# Table of band gap, layer spacing and energy above the bulk for sheets that contain tungsten

This table collects calculated band gap, layer spacing and energy above the bulk for 15 sheets that contain tungsten. All values come from PBE+D3(BJ) calculations carried out in the unnamed plane-wave code.

```
crystal        form  band gap (eV)  layer spacing (Å)  energy above the bulk (J/m²)
Cu2WS4     3 layers          1.444               5.08                         0.402
VWS4       3 layers          0.000               5.91                         0.624
WMo2S6     4 layers          0.905               6.02                         0.575
ReW2MoS8   2 layers          0.000               6.04                         0.608
NbWSe2S2   3 layers          0.000               6.04                         0.694
W4SeS7     2 layers          1.326               6.12                         0.576
W2MoSeS5   2 layers          1.257               6.12                         0.571
NbW2Se3S3  2 layers          0.000               6.12                         0.640
W3Se2S4    3 layers          0.787               6.17                         0.612
W2SeS3     3 layers          0.694               6.18                         0.605
WSeS       5 layers          0.800               6.24                         0.599
W2Se3S     2 layers          1.289               6.36                         0.581
WSe2       2 layers          1.273               6.41                         0.606
WTeS       4 layers          0.000               6.49                         0.874
NbWTe4     2 layers          0.000               6.73                         0.671
```

The 3 crystals that contain niobium have a mean band gap of 0.000 eV, against 0.815 eV for the others. Crystals with a larger band gap tend to have a lower energy above the bulk, although the relation is not strict. One exception is W4SeS7: its band gap of 1.326 eV is larger than the 1.257 eV of W2MoSeS5, but its energy above the bulk, 0.576 J/m², is higher than that of W2MoSeS5, 0.571 J/m². Another exception concerns W2Se3S and WMo2S6. Of the two, W2Se3S has the larger band gap, 1.289 eV as opposed to 0.905 eV, whereas its energy above the bulk is higher: 0.581 J/m² for W2Se3S and 0.575 J/m² for WMo2S6.